# Log entry: band gap, ionisation energy and electron affinity of films that contain gallium

The table below lists band gap, ionisation energy and electron affinity for 8 films that contain gallium, all calculated with RPBE+D3 in GPAW. Before these calculations, all structures had been relaxed with PBE.

| crystal | crystal structure | film | band gap (eV) | ionisation energy (eV) | electron affinity (eV) |
|---|---|---|---|---|---|
| Ga2O3(100) | – | 12 Å, Ga at the surface | 2.083 | 6.866 | 4.782 |
| AlGa3O6(100) | – | 12 Å, Al at the surface | 2.453 | 6.610 | 4.158 |
| Ga3InO6(100) | – | 12 Å, In at the surface | 2.103 | 6.576 | 4.473 |
| AlGaInP3(11-20) | P3m1 | 8.0 Å | 1.494 | 5.427 | 3.934 |
| Al2GaAsP2(010) | Imm2 | 3.9 Å | 1.983 | 5.391 | 3.408 |
| Al2GaAs2P(100) | Imm2 | 8.0 Å | 1.288 | 5.323 | 4.035 |
| GaInAsN(11-20) | P3m1 | 3.7 Å | 1.504 | 4.895 | 3.391 |
| Ga5Sb2As2P(100) | Imm2 | 8.3 Å | 1.036 | 4.785 | 3.749 |

On the whole, crystals with a higher ionisation energy also have a larger band gap, though not every pair follows this. Ga2O3(100) and AlGa3O6(100) don't fit this. The ionisation energy of Ga2O3(100) is higher (6.866 eV vs. 6.610 eV), but its band gap of 2.083 eV is smaller than the 2.453 eV of AlGa3O6(100). Splitting the table: the 3 crystals that contain oxygen average 2.213 eV in band gap, the rest 1.461 eV.